### Films that contain nitrogen: calculated ionisation energy, band gap and electron affinity

The ionisation energy, band gap and electron affinity given here for 16 films that contain nitrogen are results of revPBE calculations run in SIESTA 5.4.2. The structures were not relaxed with the method used here but with PBEsol.

<table>
<tr><th>crystal</th><th>crystal structure</th><th>film</th><th>ionisation energy (eV)</th><th>band gap (eV)</th><th>electron affinity (eV)</th></tr>
<tr><td>Sc2InN3(001)</td><td>–</td><td>10 Å, Sc at the surface</td><td>3.32</td><td>0.802</td><td>2.52</td></tr>
<tr><td>YSc2AlN4(010)</td><td>Cm</td><td>7.9 Å</td><td>2.78</td><td>0.473</td><td>2.31</td></tr>
<tr><td>ScN(110)</td><td>rock salt</td><td>6.3 Å</td><td>2.91</td><td>0.929</td><td>1.98</td></tr>
<tr><td>Na2LiN3O6(010)</td><td>Imm2</td><td>15.4 Å</td><td>4.79</td><td>2.183</td><td>2.61</td></tr>
<tr><td>ScAlN2(11-20)</td><td>P3m1</td><td>5.0 Å</td><td>3.93</td><td>1.865</td><td>2.06</td></tr>
<tr><td>Sc4InN5(110)</td><td>C2/m</td><td>12.1 Å</td><td>3.41</td><td>0.974</td><td>2.44</td></tr>
<tr><td>BN(110)</td><td>–</td><td>8 Å, B at the surface</td><td>6.45</td><td>2.477</td><td>3.97</td></tr>
<tr><td>Mg2SiSnN4(100)</td><td>I-4</td><td>11.8 Å</td><td>4.85</td><td>0.205</td><td>4.65</td></tr>
<tr><td>ScInN2(110)</td><td>P4/mmm</td><td>4.6 Å</td><td>3.55</td><td>0.188</td><td>3.37</td></tr>
<tr><td>B2PN(11-20)</td><td>P3m1</td><td>4.3 Å</td><td>5.22</td><td>0.202</td><td>5.02</td></tr>
<tr><td>Hf2SN2(11-20)</td><td>P6_3/mmc</td><td>7.1 Å</td><td>5.87</td><td>1.885</td><td>3.99</td></tr>
<tr><td>Sc3AlIn2N6(100)</td><td>C2/m</td><td>9.5 Å</td><td>3.62</td><td>0.515</td><td>3.11</td></tr>
<tr><td>GaAlN2(11-20)</td><td>P3m1</td><td>4.7 Å</td><td>5.26</td><td>1.725</td><td>3.53</td></tr>
<tr><td>YScInN3(001)</td><td>–</td><td>10 Å, Y at the surface</td><td>2.34</td><td>0.702</td><td>1.64</td></tr>
<tr><td>GaAl3N4(11-20)</td><td>P3m1</td><td>7.8 Å</td><td>5.47</td><td>2.560</td><td>2.91</td></tr>
<tr><td>NaLiAsPN4(100)</td><td>I-4</td><td>4.9 Å</td><td>4.13</td><td>2.522</td><td>1.61</td></tr>
</table>

B2PN(11-20) has the largest electron affinity in the set, 5.02 eV, while NaLiAsPN4(100) has the smallest electron affinity, 1.61 eV. As a tendency, the ionisation energy increases with the electron affinity. Sc2InN3(001) has a larger electron affinity than NaLiAsPN4(100), 2.52 eV against 1.61 eV. Its ionisation energy is nevertheless lower, 3.32 eV against 4.13 eV. Another exception concerns Mg2SiSnN4(100) and GaAl3N4(11-20). The electron affinity of Mg2SiSnN4(100) is larger (4.65 eV against 2.91 eV), but its ionisation energy is lower (4.85 eV against 5.47 eV for GaAl3N4(11-20)). For the 8 crystals that contain scandium, the mean electron affinity is 2.43 eV, against 3.54 eV for the rest. With an electron affinity of 1.64 eV, YScInN3(001) is close to NaLiAsPN4(100) at 1.61 eV. The ionisation energy of YScInN3(001), 2.34 eV, differs clearly from the 4.13 eV of NaLiAsPN4(100).